**Calculated Fermi velocities for crystals of three elements**

The table lists the Fermi velocities of 10 crystals of three elements, calculated with MVS in VASP 6.6.1. All calculations use structures previously relaxed with r2SCAN. The mean atomic mass column is derived from each formula rather than computed.

<table>
<tr><th>crystal</th><th>structure</th><th>mean Fermi velocity (×10⁵ m/s)</th><th>mean atomic mass (u)</th></tr>
<tr><td>Ti2AlN</td><td>R3m</td><td>4.0</td><td>34.2</td></tr>
<tr><td>Ti2SiN</td><td>R3m</td><td>5.8</td><td>34.5</td></tr>
<tr><td>Ti2GaN</td><td>R3m</td><td>3.7</td><td>44.9</td></tr>
<tr><td>AlFeCo2</td><td>Heusler</td><td>4.3</td><td>50.2</td></tr>
<tr><td>Ti2InN</td><td>R3m</td><td>2.9</td><td>56.1</td></tr>
<tr><td>Cu2AgPt</td><td>I4/mmm</td><td>9.8</td><td>107.5</td></tr>
<tr><td>Cu2AgAu</td><td>I4/mmm</td><td>12.0</td><td>108.0</td></tr>
<tr><td>Pt2SeO</td><td>P4/mmm</td><td>7.7</td><td>121.3</td></tr>
<tr><td>Pt2SeS</td><td>P4/mmm</td><td>10.8</td><td>125.3</td></tr>
<tr><td>Pt2TeSe</td><td>P4/mmm</td><td>11.3</td><td>149.2</td></tr>
</table>

Cu2AgAu has the highest Fermi velocity, 12.0 ×10⁵ m/s, while Ti2InN has the lowest, 2.9 ×10⁵ m/s. Crystals with a higher Fermi velocity mostly have a higher mean atomic mass as well. Ti2SiN and Ti2InN run against this tendency: Ti2SiN has the higher Fermi velocity (5.8 ×10⁵ m/s against 2.9 ×10⁵ m/s), yet its mean atomic mass is lower, 34.5 u against 56.1 u.